The table lists the elastic constant C33 and bulk modulus of 10 crystals of three elements, all calculated with PET-OMat-S in UPET.

| crystal | C33 (GPa) | bulk modulus (GPa) |
|---|---|---|
| Si3SnC4 (P3m1) | 443.2 | 175 |
| Ge4SnC (P3m1) | 125.5 | 59 |
| YTi2N (P6_3/mmc) | 165.3 | 85 |
| TiCuAg2 (P3m1) | 169.0 | 100 |
| Nb3AlCu2 (P4/mmm) | 198.7 | 153 |
| Co2RhRu (P4/mmm) | 282.4 | 172 |
| Al2Ni5Cu (I4/mmm) | 232.4 | 178 |
| La2Ni2Sn (P4/mbm) | 86.7 | 67 |
| La3In4Cl (I4/mcm) | 92.6 | 50 |
| Mn4SiGe3 (R3) | 231.4 | 111 |

Si3SnC4 has the highest elastic constant C33 in the table, 443.2 GPa, and La2Ni2Sn has the lowest elastic constant C33, 86.7 GPa. Where the elastic constant C33 is higher, the bulk modulus tends to be higher too.

The tendency fails for Si3SnC4 against Al2Ni5Cu: the elastic constant C33 of Si3SnC4 is higher (443.2 GPa versus 232.4 GPa), and still its bulk modulus is lower (175 GPa versus 178 GPa). The elastic constant C33 hardly separates Al2Ni5Cu (232.4 GPa) from Mn4SiGe3 (231.4 GPa), but the bulk modulus does, with 178 GPa against 111 GPa.